## Calculated values of maximum gap near the Fermi level and substitution energy across indium-doped crystals

The table below lists the maximum gap near the Fermi level and substitution energy of 16 indium-doped crystals, calculated with PBE in Quantum ESPRESSO.

```json
[
  {"crystal": "SrTiO3", "crystal structure": "cubic perovskite", "defect": "In-doped, cell of 40 atoms", "max. gap near the Fermi level (eV)": 1.91, "substitution energy (eV)": 7.2},
  {"crystal": "Sc2Si2O7", "crystal structure": "C2/m", "defect": "In-doped, cell of 33 atoms", "max. gap near the Fermi level (eV)": 4.13, "substitution energy (eV)": 5.1},
  {"crystal": "Si3N4", "crystal structure": "I-43d", "defect": "In-doped, cell of 28 atoms", "max. gap near the Fermi level (eV)": 3.74, "substitution energy (eV)": 4.7},
  {"crystal": "SiC", "crystal structure": "I-4m2", "defect": "In-doped, −1.2% biaxial strain in the (001) plane, cell of 32 atoms", "max. gap near the Fermi level (eV)": 1.11, "substitution energy (eV)": 4.6},
  {"crystal": "Si3Ge3N8", "crystal structure": "P-6", "defect": "In-doped, cell of 28 atoms", "max. gap near the Fermi level (eV)": 2.75, "substitution energy (eV)": 2.9},
  {"crystal": "SiPbC2", "crystal structure": "P-4m2", "defect": "In-doped, cell of 32 atoms", "max. gap near the Fermi level (eV)": 0.85, "substitution energy (eV)": 2.2},
  {"crystal": "SnO2", "crystal structure": "P4_2/mnm", "defect": "In-doped, cell of 24 atoms", "max. gap near the Fermi level (eV)": 0.79, "substitution energy (eV)": 2.1},
  {"crystal": "HfSnO4", "crystal structure": "Pmn2_1", "defect": "In-doped, cell of 24 atoms", "max. gap near the Fermi level (eV)": 2.36, "substitution energy (eV)": 2.1},
  {"crystal": "Mg2ZnO3", "crystal structure": "C2/c", "defect": "In-doped, cell of 36 atoms", "max. gap near the Fermi level (eV)": 2.09, "substitution energy (eV)": 2.0},
  {"crystal": "GeSnO4", "crystal structure": "Cmmm", "defect": "In-doped, cell of 24 atoms", "max. gap near the Fermi level (eV)": 0.79, "substitution energy (eV)": 1.8},
  {"crystal": "HfGeO4", "crystal structure": "Cmmm", "defect": "In-doped, cell of 24 atoms", "max. gap near the Fermi level (eV)": 2.08, "substitution energy (eV)": 1.4},
  {"crystal": "ZnTe", "crystal structure": "zinc blende", "defect": "In-doped, cell of 32 atoms", "max. gap near the Fermi level (eV)": 0.87, "substitution energy (eV)": 1.2},
  {"crystal": "MgZn3O4", "crystal structure": "I-42m", "defect": "In-doped, cell of 32 atoms", "max. gap near the Fermi level (eV)": 1.01, "substitution energy (eV)": 0.8},
  {"crystal": "Mg2CdAsP", "crystal structure": "P3m1", "defect": "In-doped, cell of 30 atoms", "max. gap near the Fermi level (eV)": 0.48, "substitution energy (eV)": 0.5},
  {"crystal": "GaAlAs2", "crystal structure": "R3m", "defect": "In-doped, cell of 28 atoms", "max. gap near the Fermi level (eV)": 0.66, "substitution energy (eV)": 0.3},
  {"crystal": "HgTe", "crystal structure": "P3_121", "defect": "In-doped, cell of 24 atoms", "max. gap near the Fermi level (eV)": 0.39, "substitution energy (eV)": 0.1}
]
```

In-doped Sc2Si2O7 tops the table for maximum gap near the Fermi level with 4.13 eV, while In-doped HgTe comes last with 0.39 eV. There is a broad tendency for a larger maximum gap near the Fermi level to go with a higher substitution energy. Compare In-doped HfGeO4 with In-doped SiPbC2: the former has the larger maximum gap near the Fermi level, at 2.08 eV against 0.85 eV, but its substitution energy of 1.4 eV is lower than the 2.2 eV of In-doped SiPbC2. Defect energies are given for neutral defects, with atoms exchanged with the pure elements.